This data set lists the elastic constant C44, elastic constant C33 and Young's modulus of 10 crystals that contain selenium, all calculated with WC in SIESTA 5.4.2.

| crystal | C44 (GPa) | C33 (GPa) | Young's modulus (GPa) |
|---|---|---|---|
| Hg2TeSe (R3m) | 12 | 78 | 37.3 |
| InAgSe2 (R-3m) | 26 | 98 | 67.4 |
| MgHgSe2 (P3m1) | 10 | 69 | 33.4 |
| Sn2SeS3 (R-3m) | 24 | 84 | 60.7 |
| Cd2PbSe2S (P-3m1) | 40 | 104 | 81.1 |
| BaCu2Se2 (I4/mmm) | 15 | 105 | 60.3 |
| BaAg2Se2 (I4/mmm) | 19 | 94 | 61.6 |
| Li2HgSiSe4 (I-42m) | 11 | 41 | 32.3 |
| Al2GaInSe6 (R3) | 27 | 117 | 81.3 |
| Zn3Cd2Se2S3 (R3m) | 15 | 111 | 54.2 |

In general, the elastic constant C33 follows the Young's modulus: where the Young's modulus is higher, the elastic constant C33 is usually higher too. One departure from this trend is InAgSe2: its Young's modulus of 67.4 GPa is higher than that of Zn3Cd2Se2S3 (54.2 GPa), yet its elastic constant C33, 98 GPa, is lower than the 111 GPa of Zn3Cd2Se2S3. The 3 crystals that contain mercury have a mean elastic constant C33 of 63 GPa, compared with 102 GPa for the rest.